We calculated the electron affinity, minimum direct gap, mean nearest-neighbour distance and ionisation energy of 9 films with (100) faces that contain oxygen. The method was PBEsol, and the program was VASP 6.6.1.

| crystal | crystal structure | film | electron affinity (eV) | minimum direct gap (eV) | mean nearest-neighbour distance (Å) | ionisation energy (eV) |
|---|---|---|---|---|---|---|
| HfSnO4(100) | Cmmm | 13.5 Å | 6.072 | 1.56 | 2.02 | 7.52 |
| Hf5S2O8(100) | – | 12 Å, S at the surface | 5.060 | 1.49 | 2.09 | 6.49 |
| ZrSeO(100) | P4/nmm | 5.5 Å | 4.023 | 0.81 | 2.31 | 4.84 |
| CaLi2SiO4(100) | I-42m | 12.6 Å | 2.969 | 3.94 | 1.80 | 6.91 |
| MgPbO2(100) | P4/nmm | 4.0 Å | 2.938 | 1.86 | 2.09 | 4.79 |
| SiO2(100) | Pna2_1 | 5.1 Å | 2.791 | 5.65 | 1.62 | 8.42 |
| LaCuTeO(100) | P4/nmm | 4.1 Å | 2.788 | 0.92 | 2.36 | 3.59 |
| Y3P3S2O10(100) | – | 10 Å, S at the surface | 2.700 | 2.80 | 1.73 | 5.50 |
| Bi2O3(100) | P2_1/c | 10.8 Å | 2.145 | 2.55 | 2.17 | 4.46 |

The mean nearest-neighbour distance generally decreases with increasing minimum direct gap. This holds for most, though not necessarily all, of the crystals. Bi2O3(100) and HfSnO4(100) run against this trend. Bi2O3(100) has the larger minimum direct gap (2.55 eV against 1.56 eV). Yet its mean nearest-neighbour distance is larger, at 2.17 Å against 2.02 Å. The mean nearest-neighbour distance of LaCuTeO(100) is the largest in this set, at 2.36 Å. At the other end, SiO2(100) has a mean nearest-neighbour distance of 1.62 Å.